Calculated net spin moment per atom, density of states near the Fermi level and degree of spin polarisation near the Fermi level for 9 crystals of space group P-3m1 follow. Method: WC, program: FLEUR. All structures were relaxed with PBE before these calculations. The mass column is derived from the formula alone.

```
crystal,net moment per atom (μB),DOS within 0.2 eV of the Fermi level (states/eV per atom),degree of spin polarisation (%),mean atomic mass (u)
FeNi5,0.9,1.39,73.13,58
Co5Cu,1.4,1.06,68.92,60
Fe2Ni3,1.4,1.17,62.59,58
Fe2Ni,1.9,1.26,62.27,57
CoCu2,0.5,0.79,56.38,62
CrFeAs2,0.6,0.65,39.21,64
Cr2CN,0.2,0.89,38.51,33
FeNi3Si2,0.2,0.58,8.73,48
FePt5,0.6,1.26,0.46,172
```

Crystals with a higher degree of spin polarisation near the Fermi level mostly have a larger net spin moment per atom as well. An exception: FeNi5 has a higher degree of spin polarisation near the Fermi level than Fe2Ni (73.13 %, 62.27 %), while its net spin moment per atom of 0.9 μB is smaller than the 1.9 μB of Fe2Ni. A further case runs against the trend. FePt5 has a degree of spin polarisation near the Fermi level of 0.46 % and a net spin moment per atom of 0.6 μB, while Cr2CN has 38.51 % and 0.2 μB, so Cr2CN has the higher degree of spin polarisation near the Fermi level of the two, yet its net spin moment per atom is smaller. FeNi5 has the highest degree of spin polarisation near the Fermi level, 73.13 %. FePt5 has the lowest, 0.46 %.